Table of mean nearest-neighbour distance, formation energy and density of states near the Fermi level for crystals that contain nickel

Mean nearest-neighbour distance, formation energy and density of states near the Fermi level, calculated with PBEsol in VASP, for 8 crystals that contain nickel. Values are below. Some of these crystals exist only on paper. Whether all of them can be made is not shown by these calculations.

| crystal | mean nearest-neighbour distance (Å) | formation energy (eV/atom) | DOS within 0.2 eV of the Fermi level (states/eV per atom) |
|---|---|---|---|
| CoNi2PtMo4 (P4/mmm) | 2.608 | -0.091 | 0.808 |
| Fe3NiO4 (Pmmm) | 2.107 | -0.810 | 0.753 |
| In2NiCu4Ag (Pm) | 2.589 | -0.001 | 0.379 |
| Ni6SiGe2 (P-6) | 2.343 | -0.444 | 0.418 |
| NiAuPd2Ge2 (P-6m2) | 2.535 | -0.189 | 0.525 |
| NiPd5Ge3 (Amm2) | 2.454 | -0.538 | 0.231 |
| Ni5Si3 (Cmmm) | 2.343 | -0.571 | 0.443 |
| CoNiSe4 (P2/m) | 2.369 | -0.340 | 0.607 |

Largest value of density of states near the Fermi level is for CoNi2PtMo4 (0.808 states/eV per atom). Smallest is for NiPd5Ge3 (0.231 states/eV per atom). No clear link between mean nearest-neighbour distance and density of states near the Fermi level in this table. Similar mean nearest-neighbour distance, different density of states near the Fermi level: CoNi2PtMo4 (2.608 Å, 0.808 states/eV per atom) and In2NiCu4Ag (2.589 Å, 0.379 states/eV per atom). The 3 crystals that contain germanium average 0.391 states/eV per atom in density of states near the Fermi level. The others average 0.598 states/eV per atom.